### Crystals of space group R3m that contain phosphorus: maximum zone-centre phonon frequency without LO shift, formation energy and volume per atom

The table lists the maximum zone-centre phonon frequency without LO shift, formation energy and volume per atom of 20 crystals of space group R3m that contain phosphorus, calculated with SevenNet-0 in SevenNet 0.13.0. Mean atomic masses come directly from the formulas, not from the calculations.

| crystal | max. phonon at Γ, no LO shift (cm⁻¹) | formation energy (eV/atom) | volume per atom (Å³) | mean atomic mass (u) |
|---|---|---|---|---|
| In4Sb2AsP | 281.0 | −0.138 | 32.205 | 101.09 |
| In5SbAs2P2 | 306.9 | −0.180 | 29.564 | 90.77 |
| In7As6P | 291.9 | −0.224 | 29.114 | 91.73 |
| Al3InSb2P2 | 423.9 | −0.277 | 26.836 | 62.65 |
| Al2In3As4P | 324.9 | −0.319 | 26.338 | 72.91 |
| LaErAsP | 236.6 | −1.559 | 25.678 | 103.02 |
| GaInAsP | 305.4 | −0.262 | 25.077 | 72.61 |
| Al3In5P8 | 412.6 | −0.353 | 24.163 | 56.43 |
| Ga5SbAs2P2 | 335.8 | −0.310 | 23.533 | 68.22 |
| Al5SbAs2P2 | 398.3 | −0.462 | 23.390 | 46.85 |
| In5SbP2N2 | 433.0 | 0.133 | 23.333 | 78.58 |
| Al3Ga2As4P | 391.7 | −0.458 | 23.048 | 55.11 |
| HgRuBiP | 302.6 | −0.033 | 22.733 | 135.40 |
| Ga3SbP4 | 335.9 | −0.247 | 22.569 | 56.85 |
| Al4GaAsP4 | 406.0 | −0.573 | 21.336 | 37.65 |
| HgRuP2 | 383.6 | 0.005 | 21.240 | 90.90 |
| Al5SbP2N2 | 638.3 | −0.494 | 17.369 | 34.66 |
| Ca3BiPO8 | 924.3 | −2.219 | 14.266 | 37.55 |
| Ca3SbPO8 | 960.4 | −2.458 | 13.553 | 30.84 |
| B2PN | 935.6 | −0.331 | 8.737 | 16.65 |

- Sorting by maximum zone-centre phonon frequency without LO shift roughly reverses the order by mean atomic mass: a higher maximum zone-centre phonon frequency without LO shift mostly goes with a lower mean atomic mass.
- Compare In5SbP2N2 and Al3Ga2As4P: the maximum zone-centre phonon frequency without LO shift of In5SbP2N2 is higher (433.0 cm⁻¹ against 391.7 cm⁻¹), while its mean atomic mass of 78.58 u is higher than the 55.11 u of Al3Ga2As4P.
- HgRuP2 and GaInAsP form a further exception. HgRuP2's maximum zone-centre phonon frequency without LO shift is higher, at 383.6 cm⁻¹ against 305.4 cm⁻¹, and still its mean atomic mass is higher: 90.90 u against 72.61 u for GaInAsP.
- Averaged over the 3 crystals that contain nitrogen, the maximum zone-centre phonon frequency without LO shift is 669.0 cm⁻¹. For the rest it is 413.0 cm⁻¹.